**Computed volume per atom and band gap for a set of crystals of space group I-42d**

For 9 crystals of space group I-42d, the volume per atom and band gap were calculated with PBEsol, using VASP 6.6.1. The results are given in the table below. The mean atomic mass column follows from the chemical formula and does not depend on the calculations.

| crystal | volume per atom (Å³) | band gap (eV) | mean atomic mass (u) |
|---|---|---|---|
| Ga2SnTe | 29.6 | 0.000 | 96 |
| Cd2TeS | 29.1 | 0.673 | 96 |
| InAgSe2 | 27.3 | 0.000 | 95 |
| GePbAs2 | 25.3 | 0.000 | 107 |
| Ga2AsP | 21.3 | 1.108 | 61 |
| In2AsN | 20.9 | 0.000 | 80 |
| MgZnS2 | 20.8 | 2.688 | 38 |
| SiSnP2 | 20.7 | 0.000 | 52 |
| CaCN2 | 19.0 | 3.641 | 20 |

In most cases, a higher mean atomic mass goes together with a larger volume per atom. Compare GePbAs2 and Ga2SnTe: the mean atomic mass is higher for GePbAs2 (107 u as opposed to 96 u), yet the volume per atom of GePbAs2 is smaller, at 25.3 Å³ against 29.6 Å³. Of the crystals in the table, Ga2SnTe has the largest volume per atom, at 29.6 Å³, and CaCN2 has the smallest, at 19.0 Å³.